# Table of density, minimum optical phonon frequency and shear modulus for crystals of four elements

The following table holds calculated density, minimum optical phonon frequency and shear modulus for 15 crystals of four elements. The calculations used PET-OMat-S+D3(BJ) and were run in UPET 0.3.1.

| crystal | density (g/cm³) | min. optical phonon at Γ (cm⁻¹) | shear modulus (GPa) |
|---|---|---|---|
| AlGa3In2N6 (P31m) | 6.0 | 117.70 | 87.12 |
| VReMo2S8 (Imm2) | 5.5 | 29.65 | 37.92 |
| Mo3TeSe4S (Cm) | 7.0 | 83.00 | 33.71 |
| ZnCu2GeSe4 (I-4) | 5.6 | 53.77 | 27.19 |
| NaLaMg4Sb4 (P2/m) | 4.4 | 59.52 | 24.61 |
| PtSnSe2S2 (C2/m) | 6.7 | 79.23 | 22.38 |
| ZrHfP2Cl2 (Pm) | 4.9 | 89.96 | 21.91 |
| Sb6Te4Se3S2 (Cm) | 6.1 | 37.37 | 16.78 |
| Sb2TeSeS (C2/m) | 5.8 | 43.00 | 15.99 |
| InBi2SbTe6 (Cm) | 7.3 | 33.93 | 15.62 |
| ZnHg4Se3S2 (Imm2) | 7.3 | 12.57 | 15.16 |
| Ga3InTeSe3 (P3m1) | 5.3 | 17.35 | 15.10 |
| In4Bi2Te8Se (Cm) | 7.1 | 18.65 | 12.31 |
| Rb4CdAsP (R3m) | 3.3 | 30.76 | 6.31 |
| LuCuBiI (P3m1) | 8.2 | 29.78 | 1.90 |

On the whole, a higher shear modulus goes with a higher minimum optical phonon frequency. VReMo2S8 and ZrHfP2Cl2 go against this tendency: VReMo2S8 has the higher shear modulus of the two (37.92 GPa against 21.91 GPa), yet its minimum optical phonon frequency, 29.65 cm⁻¹, is lower than that of ZrHfP2Cl2, 89.96 cm⁻¹. With 87.12 GPa, AlGa3In2N6 has the highest shear modulus of all, while the shear modulus of LuCuBiI, 1.90 GPa, is the lowest in the table.